### Calculated volume per atom and density for crystals of four elements

For 7 crystals of four elements I calculated the volume per atom and density with MACE-MPA-0, using MACE. The results are in the table below. The mean atomic mass needs no calculation and follows directly from each formula.

```
crystal     structure  volume per atom (Å³)  mean atomic mass (u)  density (g/cm³)
Na2LiN3O6        Imm2                 12.90                    16            2.048
Zr2TiMoSi8       Amm2                 15.47                    46            4.929
Sc4AlInN6          Pm                 11.20                    34            5.014
VMn2BiO7           Cm                 12.87                    44            5.650
HfTiV2O8         Immm                 11.11                    38            5.682
TaBi2SbO8        Cmmm                 14.66                    71            8.012
AlFeBi2O6      P4/mmm                 11.53                    60            8.596
```

I see a general tendency for a higher mean atomic mass to go with a higher density. One case against the trend: for Zr2TiMoSi8 the mean atomic mass is 46 u and the density is 4.929 g/cm³, for HfTiV2O8 the mean atomic mass is 38 u and the density is 5.682 g/cm³. The higher mean atomic mass here comes with the lower density.

Although the atoms of Zr2TiMoSi8 are heavier than those of HfTiV2O8, Zr2TiMoSi8 has the lower density, because its volume per atom is larger (15.47 Å³ against 11.11 Å³). Since density is mean atomic mass divided by volume per atom, this fully accounts for it. Averaged over the 3 crystals that contain bismuth, the density is 7.419 g/cm³, against 4.418 g/cm³ for the rest. The highest density in the table belongs to AlFeBi2O6 (8.596 g/cm³), the lowest to Na2LiN3O6 (2.048 g/cm³).